# Crystals that contain strontium: density and maximum atomic spin moment

The table below lists the density and maximum atomic spin moment of 10 crystals that contain strontium, all calculated with PBE in GPAW.

| crystal | structure | density (g/cm³) | max. spin moment of an atom (μB) |
|---|---|---|---|
| SrMnFeSbO6 | R3 | 5.700 | 3.803 |
| SrCaMn2Bi4 | P4mm | 7.728 | 3.664 |
| SrFeO3 | cubic perovskite | 5.524 | 2.912 |
| SrZrFe4 | F-43m | 6.906 | 2.099 |
| SrCoTeO2 | P4/mmm | 5.608 | 1.993 |
| BaSrRu2O6 | Imm2 | 6.761 | 1.340 |
| Sr2VO4 | I4/mmm | 5.120 | 0.765 |
| Sr2ZrVS6 | P-3m1 | 3.674 | 0.569 |
| SrVO3 | cubic perovskite | 5.336 | 0.327 |
| SrCu2B2O6 | I4/mcm | 3.856 | 0.019 |

Looking at maximum atomic spin moment alone, SrMnFeSbO6 leads with 3.803 μB, and SrCu2B2O6 trails with 0.019 μB. By and large, the larger the maximum atomic spin moment, the higher the density. The tendency has exceptions, among them SrFeO3 and BaSrRu2O6. Although the maximum atomic spin moment of SrFeO3 is larger, at 2.912 μB against 1.340 μB, its density is lower: 5.524 g/cm³ against 6.761 g/cm³. SrMnFeSbO6 and SrZrFe4 break the pattern too: SrMnFeSbO6 has the larger maximum atomic spin moment of the two (3.803 μB against 2.099 μB), yet its density of 5.700 g/cm³ is lower than the 6.906 g/cm³ of SrZrFe4. The 3 crystals that contain vanadium have a mean maximum atomic spin moment of 0.554 μB, the others one of 2.261 μB.